# Calculated substitution energy, density of states near the Fermi level and change in volume per atom of point defects in crystals that contain copper

This table covers 7 point defects in crystals that contain copper. For each crystal it gives the substitution energy, density of states near the Fermi level and change in volume per atom. The values come from calculations with r2SCAN in the unnamed code.

```
crystal	crystal structure	defect	substitution energy (eV)	DOS within 0.4 eV of the Fermi level (states/eV per atom)	change in volume (%)
HfCu2P2	P-3m1	Ta-doped, cell of 30 atoms	2.1	0.2	-0.94
KCu4S3	P4/mmm	Ba-doped, cell of 32 atoms	-2.1	0.4	-0.47
Cu3AsS4	I-42m	Ge-doped, cell of 32 atoms	-1.2	0.3	-0.23
CuPt	R-3m	Ag-doped, cell of 32 atoms	0.8	0.5	0.38
Cu	fcc	Ga-doped, cell of 27 atoms	-0.5	0.3	0.81
Ba2CuO3	Immm	N-doped, cell of 30 atoms	4.3	0.1	0.97
CaCuO2	P4/mmm	S-doped, cell of 32 atoms	3.1	0.2	4.59
```

The density of states near the Fermi level ranges from 0.1 states/eV per atom for N-doped Ba2CuO3 to 0.5 states/eV per atom for Ag-doped CuPt. Compare the substitution energy with the density of states near the Fermi level. Where the substitution energy is higher, the density of states near the Fermi level tends to be lower. The tendency does not hold for Ag-doped CuPt and Ge-doped Cu3AsS4. The substitution energy of Ag-doped CuPt is 0.8 eV, that of Ge-doped Cu3AsS4 is -1.2 eV. The density of states near the Fermi level of Ag-doped CuPt is 0.5 states/eV per atom, that of Ge-doped Cu3AsS4 is 0.3 states/eV per atom, so it is higher for Ag-doped CuPt.

Each defect is neutral. Its energy assumes that atoms are exchanged with the pure elements.